# Minimum direct gaps for a set of crystals of space group I4_1/a: calculated values

For 15 crystals of space group I4_1/a, the minimum direct gaps were calculated with G0W0@PBE using VASP 6.6.1. The results are collected in the following table. The crystal structures used in these calculations had previously been relaxed with PBEsol. The mean atomic mass is obtained from the composition and does not depend on the calculations.

| crystal | mean atomic mass (u) | minimum direct gap (eV) |
|---|---|---|
| GeSnO4 | 43 | 2.4 |
| InAsO4 | 42 | 2.8 |
| BiVO4 | 54 | 3.4 |
| Li4NF | 10 | 3.9 |
| HfSnO4 | 60 | 4.6 |
| YVO4 | 34 | 4.7 |
| ZrTiO4 | 34 | 5.1 |
| LiAlH4 | 6 | 5.6 |
| ZrHfO4 | 56 | 5.9 |
| ZrSiO4 | 31 | 6.3 |
| HfGeO4 | 53 | 6.3 |
| YTaO4 | 56 | 6.4 |
| SrWO4 | 56 | 6.5 |
| NaAlH4 | 9 | 7.0 |
| CaSO4 | 23 | 9.4 |

The minimum direct gap and the mean atomic mass do not appear to be related in any systematic way here. The largest minimum direct gap in the table belongs to CaSO4 (9.4 eV), the smallest to GeSnO4 (2.4 eV). Although the minimum direct gap is almost identical for ZrSiO4 (6.3 eV) and YTaO4 (6.4 eV), the mean atomic mass is 31 u for the former and 56 u for the latter.